Table of Debye temperature, elastic constant C12 and Young's modulus for crystals of three elements

We calculated the Debye temperature, elastic constant C12 and Young's modulus of 12 crystals of three elements with LDA, using SIESTA, and list them in the following table.

```json
[
  {"crystal": "HfWN2 (P-6m2)", "elastic Debye temperature (K)": 570.76, "C12 (GPa)": 211.78, "Young's modulus (GPa)": 546.4},
  {"crystal": "CsSbO3 (cubic perovskite)", "elastic Debye temperature (K)": 497.07, "C12 (GPa)": 63.93, "Young's modulus (GPa)": 227.7},
  {"crystal": "VIrSi (half-Heusler)", "elastic Debye temperature (K)": 386.09, "C12 (GPa)": 185.20, "Young's modulus (GPa)": 216.8},
  {"crystal": "CaNbO3 (cubic perovskite)", "elastic Debye temperature (K)": 549.51, "C12 (GPa)": 97.36, "Young's modulus (GPa)": 188.8},
  {"crystal": "LiIn2Rh (Heusler)", "elastic Debye temperature (K)": 295.15, "C12 (GPa)": 100.93, "Young's modulus (GPa)": 115.6},
  {"crystal": "MgZnO2 (P3m1)", "elastic Debye temperature (K)": 450.87, "C12 (GPa)": 130.49, "Young's modulus (GPa)": 110.6},
  {"crystal": "InAuO2 (R-3m)", "elastic Debye temperature (K)": 249.43, "C12 (GPa)": 91.24, "Young's modulus (GPa)": 90.0},
  {"crystal": "LiSc2Co (Heusler)", "elastic Debye temperature (K)": 363.44, "C12 (GPa)": 60.70, "Young's modulus (GPa)": 83.2},
  {"crystal": "ZnCdO2 (P3m1)", "elastic Debye temperature (K)": 271.54, "C12 (GPa)": 112.95, "Young's modulus (GPa)": 67.1},
  {"crystal": "Pd2NCl (P-4m2)", "elastic Debye temperature (K)": 218.82, "C12 (GPa)": 62.12, "Young's modulus (GPa)": 53.5},
  {"crystal": "NaLiCl2 (P4/mmm)", "elastic Debye temperature (K)": 382.06, "C12 (GPa)": 28.08, "Young's modulus (GPa)": 52.9},
  {"crystal": "Sn2SbBr (P-6m2)", "elastic Debye temperature (K)": 182.13, "C12 (GPa)": 31.07, "Young's modulus (GPa)": 46.1}
]
```

In most cases, the higher the Debye temperature, the higher the Young's modulus. Exceptions exist. One is NaLiCl2, whose Debye temperature of 382.06 K is higher than the 249.43 K of InAuO2, while its Young's modulus of 52.9 GPa is lower than the 90.0 GPa of InAuO2. The Young's modulus is highest for HfWN2, at 546.4 GPa, and lowest for Sn2SbBr, at 46.1 GPa.